# Table of surface energy and mean nearest-neighbour distance for films that contain tellurium

For 8 films that contain tellurium, we calculated the surface energy and mean nearest-neighbour distance with MACE-MPA-0 in MACE 0.3.16, and the results are collected below.

| crystal | crystal structure | film | surface energy (J/m²) | mean nearest-neighbour distance (Å) |
|---|---|---|---|---|
| Cd3TeS2(11-20) | P-3m1 | 6.0 Å | 0.437 | 2.7538 |
| Sn3Te2Se(010) | C2/m | 19.7 Å | 0.241 | 2.9861 |
| Sb2Te3(100) | Immm | 6.5 Å | 0.239 | 3.0316 |
| PdTe2(001) | Pa-3 | 10.2 Å | 0.195 | 2.7197 |
| Cd4Te3Se(010) | Cm | 9.2 Å | 0.147 | 2.7434 |
| Pb3Te2S(100) | I4/mmm | 4.5 Å | 0.119 | 2.9337 |
| HgCdTe2(11-20) | P3m1 | 9.4 Å | 0.104 | 2.8192 |
| CdPbTe2(11-20) | R-3m | 4.4 Å | 0.073 | 2.9203 |

Set against each other, the surface energy and the mean nearest-neighbour distance of these crystals show no clear connection. Sb2Te3(100) has the largest mean nearest-neighbour distance in the table, at 3.0316 Å, while PdTe2(001) has the smallest mean nearest-neighbour distance, at 2.7197 Å.